Comparing crystals that contain zirconium by electron mean free path at 300 K and bulk modulus

Using the unnamed code and PBEsol, we calculated the electron mean free path at 300 K and bulk modulus for 14 crystals that contain zirconium, and the table shows the results.

```
crystal      structure  electron mean free path at 300 K (nm)  bulk modulus (GPa)
ZrNb3N4           Pmm2                                    6.3                 319
ZrTaN2           P-6m2                                    6.8                 309
ZrHf2NbN4        I-4m2                                    2.7                 290
Zr2HfNbN4        I-4m2                                    2.9                 288
Zr2HfTiN4       P4/mmm                                    4.0                 277
ScZrN2            R-3m                                    9.2                 240
ZrNbMoC2           R3m                                    7.7                 233
ZrPtRuSi2        I-4m2                                    7.1                 209
ZrCo2Si2        I4/mmm                                   10.9                 201
Zr3WSi2           Fmm2                                    4.6                 164
ZrHfSiB         P4/mmm                                   11.2                 143
Zr3Al3Cu2Rh      P-62m                                    3.3                 141
Zr2AlSi2          Immm                                    7.8                 141
Zr2Ti2SiGe        P4mm                                    4.3                 122
```

- Of all the crystals here, ZrHfSiB has the longest electron mean free path at 300 K (11.2 nm) and ZrHf2NbN4 the shortest (2.7 nm).
- There is no clear trend linking bulk modulus and electron mean free path at 300 K among these crystals.
- With 143 GPa and 141 GPa, ZrHfSiB and Zr3Al3Cu2Rh are almost twins in bulk modulus. Their electron mean free path at 300 K is another matter: 11.2 nm for ZrHfSiB, 3.3 nm for Zr3Al3Cu2Rh.